### Comparing crystals that contain oxygen by maximum atomic spin moment, elastic constant C44, shear modulus and band gap

The following table holds results for 6 crystals that contain oxygen, namely their maximum atomic spin moment, elastic constant C44, shear modulus and band gap. These were computed with PBE in VASP 6.6.1.

| crystal | structure | max. spin moment of an atom (μB) | C44 (GPa) | shear modulus (GPa) | band gap (eV) |
|---|---|---|---|---|---|
| TbO | rock salt | 5.566 | 70.01 | 84.27 | 0.00 |
| YFeO3 | cubic perovskite | 2.379 | 61.43 | 68.17 | 0.00 |
| FeO | R-3m | 3.398 | 58.24 | 51.11 | 0.00 |
| CrPbO3 | cubic perovskite | 1.995 | 100.75 | 49.03 | 0.00 |
| MgMnO2 | P3m1 | 4.382 | 33.54 | 34.10 | 0.00 |
| MnO | wurtzite | 4.435 | 24.91 | 22.52 | 0.00 |

- As a general tendency, the elastic constant C44 and the shear modulus rise together: crystals whose elastic constant C44 is higher usually have a higher shear modulus.
- This does not hold for CrPbO3 and YFeO3. Although CrPbO3 has the higher elastic constant C44 of the two (100.75 GPa against 61.43 GPa), its shear modulus is lower, at 49.03 GPa against 68.17 GPa.
- At 84.27 GPa, the shear modulus of TbO is the highest in this set, while MnO has the lowest shear modulus, 22.52 GPa.